# The band gap, volume per atom and density of states near the Fermi level of crystals that contain sulfur

For 11 crystals that contain sulfur, the band gap, volume per atom and density of states near the Fermi level were computed with HSE06 in the unnamed plane-wave code, and the results appear in the table.

| crystal | structure | band gap (eV) | volume per atom (Å³) | DOS within 0.2 eV of the Fermi level (states/eV per atom) |
|---|---|---|---|---|
| VS2 | rutile | 0.00 | 16.9 | 0.491 |
| Ti2S | P6_3/mmc | 0.00 | 15.7 | 0.419 |
| GaS | rock salt | 0.00 | 17.7 | 0.376 |
| TeS3 | R-3c | 0.00 | 20.7 | 0.348 |
| BeCu3S4 | P-43m | 0.00 | 16.6 | 0.347 |
| CoS | NiAs type | 0.00 | 12.2 | 0.320 |
| Zr2S | P6_3/mmc | 0.00 | 20.1 | 0.305 |
| Sc3Sb2S | P-3m1 | 0.00 | 22.4 | 0.273 |
| Y3Sb2S | P-3m1 | 0.00 | 26.6 | 0.257 |
| Lu3Sb2S | P-3m1 | 0.00 | 25.2 | 0.237 |
| Cu3AsSe3S | R3m | 0.00 | 20.8 | 0.136 |

The volume per atom ranged from 12.2 Å³ for CoS to 26.6 Å³ for Y3Sb2S. Crystals with a higher density of states near the Fermi level mostly had a smaller volume per atom.

Not every pair followed this tendency. VS2 had the higher density of states near the Fermi level (0.491 states/eV per atom against 0.320 states/eV per atom for CoS), yet its volume per atom was larger: 16.9 Å³ against 12.2 Å³. A similar departure appeared when GaS was set beside BeCu3S4. Although the density of states near the Fermi level of GaS was higher, at 0.376 states/eV per atom to 0.347 states/eV per atom, its volume per atom was larger, at 17.7 Å³ against 16.6 Å³. The 3 crystals that contain antimony had a mean volume per atom of 24.7 Å³, the rest one of 17.6 Å³.